Effective electron mass and effective hole mass of crystals of two elements

With CP2K, the effective electron mass and effective hole mass were computed at the revPBE+D3(BJ) level for 6 crystals of two elements, which are collected in the following table. No calculation is required for the mean atomic mass, which is fixed by the formula.

| crystal | structure | electron mass (mₑ) | mean atomic mass (u) | hole mass (mₑ) |
|---|---|---|---|---|
| CaSe | rock salt | 0.362 | 60 | 0.40 |
| ZnTe | zinc blende | 0.096 | 96 | 0.20 |
| SiO2 | rutile | 0.488 | 20 | 1.30 |
| AlN | wurtzite | 0.327 | 20 | 0.68 |
| Al2O3 | C2/m | 0.388 | 20 | 3.77 |
| As2Se3 | C2/m | 0.180 | 77 | 0.20 |

A tendency is seen for the mean atomic mass to be lower where the effective hole mass is larger.